Calculated distance to the site's neighbours and change in volume per atom for point defects in crystals that contain zinc

Below are the distance to the site's neighbours and change in volume per atom of 8 point defects in crystals that contain zinc. Every value was computed with MACE-MPA-0 using MACE 0.3.16.

```
crystal    crystal structure                      defect  mean distance to neighbours (Å)  change in volume (%)
MgZnSe2               P6_3mc                      25% Sb                           2.9734                  3.32
Y4MgZnSe8              F-43m  As-doped, cell of 28 atoms                           2.7361                  0.32
Li3Zn                  Fm-3m  As-doped, cell of 32 atoms                           2.6673                 −2.09
LiZnP           half-Heusler                      25% Ga                           2.4922                  0.74
ZnTe             zinc blende   B-doped, cell of 32 atoms                           2.3518                 −2.31
Y2ZnNiO6                 R-3  Cd-doped, cell of 40 atoms                           2.2787                  4.68
MgZn5O6                   R3  In-doped, cell of 24 atoms                           2.1081                  3.24
Mg2Zn3O5                Imm2  Mn-doped, cell of 30 atoms                           2.0796                  1.21
```

In this set, Mn-doped Mg2Zn3O5 has the smallest distance to the site's neighbours, at 2.0796 Å, and MgZnSe2 with 25% Sb the largest distance to the site's neighbours, at 2.9734 Å. The table shows no clear relationship between the change in volume per atom and the distance to the site's neighbours. The mean distance to the site's neighbours is 2.1555 Å for the 3 crystals that contain oxygen and 2.6442 Å for all the others.